Comparing density of states near the Fermi level, maximum atomic spin moment and degree of spin polarisation near the Fermi level across crystals that contain oxygen

The table below gives the density of states near the Fermi level, maximum atomic spin moment and degree of spin polarisation near the Fermi level for 12 crystals that contain oxygen. All numbers come from r2SCAN calculations run in VASP 6.6.1. The structures used here come from an earlier relaxation with PBEsol.

```
crystal           structure  DOS within 0.2 eV of the Fermi level (states/eV per atom)  max. spin moment of an atom (μB)  degree of spin polarisation (%)
KYIrO4                 I4mm                                                        0.5                               0.6                            79.75
ZrTi2PbO6             I-42m                                                        0.4                               0.7                            87.36
CdCuSn2O6                R3                                                        0.4                               0.7                           100.00
Ti2Se2O               P-6m2                                                        0.6                               0.9                            78.96
Ti3InO6                  R3                                                        0.4                               1.0                            99.62
V2SnPbO6              Fm-3m                                                        0.3                               1.1                            99.57
Hf2VO6                P-3m1                                                        0.3                               1.1                           100.00
SrRuO3                 Imma                                                        0.2                               1.4                            98.84
CdCoO2                P-4m2                                                        0.2                               2.6                            81.17
MgFePb2O4              Pmmm                                                        0.2                               3.2                            17.22
FePbO3     cubic perovskite                                                        0.2                               3.4                            12.50
TiFeSb2O6              Pmm2                                                        0.1                               3.6                            82.73
```

- Of all crystals in the table, TiFeSb2O6 has the largest maximum atomic spin moment, at 3.6 μB. KYIrO4 has the smallest maximum atomic spin moment, at 0.6 μB.
- The maximum atomic spin moment and the density of states near the Fermi level seem to move in opposite directions. There may be exceptions to this.
- The trend does not hold for Ti2Se2O and ZrTi2PbO6. Ti2Se2O has a maximum atomic spin moment of 0.9 μB, while ZrTi2PbO6 has 0.7 μB. However, Ti2Se2O has a density of states near the Fermi level of 0.6 states/eV per atom, which is higher than the 0.4 states/eV per atom of ZrTi2PbO6.
- I split the table into two groups. The 3 crystals that contain iron have a mean maximum atomic spin moment of 3.4 μB. For the rest, the mean is 1.1 μB.